In the following table I have gathered the maximum shift of a host atom and maximum gap near the Fermi level of 16 lithium interstitials in crystals that contain oxygen, which were obtained from r2SCAN calculations carried out in the unnamed code.

| crystal | crystal structure | defect | max. shift of a host atom (Å) | max. gap near the Fermi level (eV) |
|---|---|---|---|---|
| ZrHfGe2O8 | I-4 | Li interstitial, cell of 25 atoms | 0.17 | 4.8 |
| ThHf2O6 | P-31m | Li interstitial, cell of 28 atoms | 0.19 | 5.1 |
| GeSnO4 | Cmmm | Li interstitial, cell of 25 atoms | 0.20 | 2.0 |
| ZrO2 | P2_1/c | Li interstitial, cell of 25 atoms | 0.21 | 4.0 |
| Zn5CdO6 | P3m1 | Li interstitial, cell of 37 atoms | 0.21 | 0.2 |
| MgVO2 | C2/m | Li interstitial, cell of 33 atoms | 0.24 | 0.9 |
| SrSO3 | P2_1/m | Li interstitial, cell of 31 atoms | 0.26 | 4.5 |
| ThO2 | Pnma | Li interstitial, cell of 25 atoms | 0.29 | 3.8 |
| Al3GaO6 | R3 | Li interstitial, cell of 41 atoms | 0.32 | 5.1 |
| YScSi2O7 | C2 | Li interstitial, cell of 34 atoms | 0.36 | 5.4 |
| NaLiNb2O6 | R3 | Li interstitial, cell of 41 atoms | 0.41 | 3.1 |
| SiO2 | P6_322 | Li interstitial, cell of 37 atoms | 0.46 | 5.8 |
| GaInCu2O4 | Pmma | Li interstitial, cell of 33 atoms | 0.51 | 0.6 |
| ScAlBi2O6 | R3 | Li interstitial, cell of 41 atoms | 0.52 | 3.1 |
| Ba2LaTaO6 | R-3 | Li interstitial, cell of 31 atoms | 0.53 | 4.3 |
| Cu2O | Pn-3m | Li interstitial, cell of 25 atoms | 0.89 | 0.6 |

For these crystals, the maximum gap near the Fermi level and the maximum shift of a host atom vary without any clear connection to each other. The two ends of the range of maximum shift of a host atom are the Li interstitial in Cu2O, with the largest maximum shift of a host atom of 0.89 Å, and the Li interstitial in ZrHfGe2O8, with the smallest maximum shift of a host atom of 0.17 Å.